# Point defects in crystals that contain aluminium: maximum gap near the Fermi level, outward shift of the neighbours and maximum shift of a host atom

Using LDA as implemented in VASP 6.6.1, we obtain the maximum gap near the Fermi level, outward shift of the neighbours and maximum shift of a host atom of 10 point defects in crystals that contain aluminium, shown in the table.

<table>
<tr><th>crystal</th><th>crystal structure</th><th>defect</th><th>max. gap near the Fermi level (eV)</th><th>mean outward shift of neighbours (Å)</th><th>max. shift of a host atom (Å)</th></tr>
<tr><td>TaAlSi2O8</td><td>I-4m2</td><td>Al-on-Si antisite (site 2 of 2), cell of 24 atoms</td><td>4.38</td><td>0.1</td><td>0.10</td></tr>
<tr><td>La2AlGaO6</td><td>C2/m</td><td>Al-on-Ga antisite, cell of 40 atoms</td><td>3.83</td><td>0.0</td><td>0.06</td></tr>
<tr><td>AlN</td><td>wurtzite</td><td>Al vacancy, cell of 35 atoms</td><td>3.66</td><td>0.2</td><td>0.22</td></tr>
<tr><td>AlIn3O6</td><td>R3</td><td>In vacancy (site 3 of 3), cell of 39 atoms</td><td>1.97</td><td>0.2</td><td>0.19</td></tr>
<tr><td>AlGa2AsP2</td><td>P3m1</td><td>Ga vacancy (next to 4 P), cell of 23 atoms</td><td>1.24</td><td>-0.2</td><td>0.24</td></tr>
<tr><td>NbAlPb2O6</td><td>P4/mmm</td><td>Pb-on-Al antisite, cell of 40 atoms</td><td>1.24</td><td>0.1</td><td>0.15</td></tr>
<tr><td>Al2AsP</td><td>P3m1</td><td>Al vacancy (next to 3 As and 1 P), cell of 31 atoms</td><td>1.06</td><td>-0.1</td><td>0.17</td></tr>
<tr><td>YSc2AlN4</td><td>P2/m</td><td>N vacancy (next to 1 Al, 3 Sc and 2 Y), cell of 31 atoms</td><td>0.37</td><td>0.1</td><td>0.15</td></tr>
<tr><td>InAlSb2</td><td>P-4m2</td><td>In vacancy, cell of 31 atoms</td><td>0.30</td><td>-0.4</td><td>0.47</td></tr>
<tr><td>Al2In3AsP4</td><td>R3m</td><td>Al vacancy (site 1 of 2), cell of 29 atoms</td><td>0.24</td><td>-0.5</td><td>1.98</td></tr>
</table>

The maximum shift of a host atom and the maximum gap near the Fermi level run in opposite directions, with a larger maximum shift of a host atom generally going with a smaller maximum gap near the Fermi level. The Al vacancy in AlN departs from this trend: its maximum shift of a host atom is larger than that of the N vacancy in YSc2AlN4 (0.22 Å against 0.15 Å), yet its maximum gap near the Fermi level is larger (3.66 eV against 0.37 eV). The maximum gap near the Fermi level ranges from 0.24 eV for the Al vacancy in Al2In3AsP4 to 4.38 eV for the Al-on-Si antisite in TaAlSi2O8.